The table below lists the volume per atom, density and lattice parameter c of 10 crystals of space group Aem2, calculated at the PBEsol level with the unnamed code.

| crystal | volume per atom (Å³) | density (g/cm³) | c (Å) |
|---|---|---|---|
| CdCu2SiS4 | 18.9 | 4.337 | 10.6959 |
| AlGaAg2S4 | 21.0 | 4.356 | 10.8555 |
| AlGa3SbAsP2 | 22.7 | 4.524 | 11.2941 |
| TiZnCu2Se2S2 | 19.9 | 4.822 | 10.8382 |
| Al2GaInN4 | 11.8 | 5.180 | 9.1003 |
| CdCu2SiSe4 | 22.2 | 5.444 | 11.2354 |
| GaFe2AgTe4 | 27.5 | 6.026 | 12.0949 |
| CdCu2SnTe4 | 29.6 | 6.098 | 12.2633 |
| VMoSi2Ge2 | 13.7 | 7.022 | 7.9915 |
| Hf3TaSiC | 15.7 | 13.373 | 8.6831 |

The lattice parameter c shows no clear dependence on the density in these results. Of the crystals listed, Hf3TaSiC has the highest density (13.373 g/cm³) and CdCu2SiS4 the lowest (4.337 g/cm³).